Calculations with PBE in the unnamed code were carried out for 9 crystals with the zinc-blende structure. The resulting density and volume per atom are summarized in the table.

```
crystal  density (g/cm³)  volume per atom (Å³)
CdS                  4.6                 26.02
AlN                  3.2                 10.67
YNb                  4.7                 31.91
SbAs                 4.7                 34.93
ScF                  3.2                 16.80
TiBr                 3.9                 26.87
NiO                  5.5                 11.25
KBr                  1.9                 51.26
TaBi                 9.6                 33.71
```

The density is highest for TaBi (9.6 g/cm³) and lowest for KBr (1.9 g/cm³). When the crystals are compared by volume per atom, no consistent pattern in the density emerges. The density of a crystal follows from its mean atomic mass and its volume per atom, as the quotient of the two. Masses in u divided by volumes in Å³ are converted to g/cm³ by a factor of 1.6605.